# Mean nearest-neighbour distance and density of crystals that contain indium from calculation

We report the mean nearest-neighbour distance and density of 11 crystals that contain indium. Each value was calculated with PET-MAD-S 1.6, as implemented in UPET 0.3.1.

```
crystal       structure  mean nearest-neighbour distance (Å)  density (g/cm³)
Al3Ga2In3N8        P3m1                                1.959            5.607
AlInAsN            P3m1                                2.098            5.093
Sc4AlInN6          Pmmn                                2.155            5.064
InAuS3               Cc                                2.403            5.606
GaInAsP             R3m                                2.434            4.963
In2Cu2Te2SeS         P1                                2.440            5.705
Ga2In6As7N           Pm                                2.455            5.652
In2CdSe4           Aem2                                2.592            5.323
In3As2P            P3m1                                2.598            5.288
Ga2InSb2As         P3m1                                2.627            5.491
GaIn3Sb4           P3m1                                2.765            5.586
```

The density spans from 4.963 g/cm³ for GaInAsP to 5.705 g/cm³ for In2Cu2Te2SeS. Across these crystals, the mean nearest-neighbour distance does not follow the density in any clear way.